Below are the formation energy, transverse speed of sound, Poisson's ratio and shear modulus of 6 crystals that contain scandium. All values come from r2SCAN calculations run in the unnamed plane-wave code.

```
crystal	formation energy (eV/atom)	transverse speed of sound (km/s)	Poisson's ratio	shear modulus (GPa)
YSc2InO6 (R3)	-3.3141	3.768	0.31	73
YSc3Pt4Bi4 (P-43m)	-1.0878	2.085	0.31	47
CuScO2 (P6_3/mmc)	-2.6016	3.275	0.35	49
Sc4Au4GeSn3 (P-43m)	-0.8354	2.382	0.29	50
ScGa11Ge6O30 (P1)	-2.0319	3.582	0.33	69
ThSc3 (Cu3Au type)	0.0145	2.376	0.25	32
```

There is an inverse tendency: where the transverse speed of sound is higher, the formation energy is usually lower. Compare Sc4Au4GeSn3 and YSc3Pt4Bi4: the transverse speed of sound is 2.382 km/s for Sc4Au4GeSn3 and 2.085 km/s for YSc3Pt4Bi4, so Sc4Au4GeSn3 has the higher transverse speed of sound. Its formation energy is nevertheless higher, at -0.8354 eV/atom against -1.0878 eV/atom. The largest and smallest values of formation energy are found for ThSc3 (0.0145 eV/atom) and YSc2InO6 (-3.3141 eV/atom) respectively.